### Computed minimum direct gaps for crystals of two elements

The table below lists the minimum direct gaps of 9 crystals of two elements, which I calculated with TPSS in VASP. All calculations used structures that had previously been relaxed with LDA. The column with the mean atomic mass is determined by the formula of each crystal rather than by the calculations.

| crystal | structure | minimum direct gap (eV) | mean atomic mass (u) |
|---|---|---|---|
| PdAs2 | C2/c | 0.50 | 85.4 |
| NiAs2 | C2/c | 0.54 | 69.5 |
| PtAs2 | C2/c | 0.56 | 115.0 |
| Si3Ge5 | R3m | 0.71 | 55.9 |
| GeC | R-3m | 1.75 | 42.3 |
| Ge3N4 | I-43d | 2.08 | 39.1 |
| Ge3N4 | P6_3/m | 2.29 | 39.1 |
| Ge3N4 | Fd-3m | 2.39 | 39.1 |
| AlP | zinc blende | 3.74 | 29.0 |

In this set, the minimum direct gap is largest for AlP and smallest for PdAs2. As a rule, though with some exceptions, I find a lower mean atomic mass for crystals whose minimum direct gap is larger. This does not hold for PtAs2 and PdAs2. Although the minimum direct gap of PtAs2 is larger (0.56 eV compared with 0.50 eV), its mean atomic mass of 115.0 u is higher than the 85.4 u of PdAs2.